Table 1 lists the formation energy, shear modulus and lattice parameter a of 18 crystals of the NiAs type. I calculated all values with r2SCAN in VASP 6.6.1.

```
crystal	formation energy (eV/atom)	shear modulus (GPa)	a (Å)
PdGe	-0.3283	28.9	3.690
SiGe	0.4679	33.2	3.784
MgTe	-0.9975	24.2	4.206
PtAs	-0.2743	22.7	3.878
InAu	-0.2804	11.0	4.289
VN	-1.2517	219.7	2.758
PdTe	-0.3582	19.2	4.184
MoP	-0.6384	157.9	3.231
TaC	-0.3826	187.8	3.136
MgS	-1.6531	49.4	3.639
PtSb	-0.4407	33.9	4.175
AlN	-1.3553	205.1	2.830
NbSe	-0.6636	81.9	3.427
HfSe	-1.2053	88.1	3.446
ZrSe	-1.4529	72.8	3.528
PaN	-1.3266	60.4	3.421
GaAs	-0.0046	18.9	3.736
AuSi	0.2103	19.9	3.889
```

Crystals with a larger lattice parameter a tend to have a lower shear modulus, although the trend is not strict. The trend breaks down for MgTe relative to GaAs. Its lattice parameter a is larger, at 4.206 Å against 3.736 Å, but its shear modulus is higher, at 24.2 GPa against 18.9 GPa. At 219.7 GPa, the shear modulus of VN is the highest in the table. The lowest shear modulus, 11.0 GPa, belongs to InAu.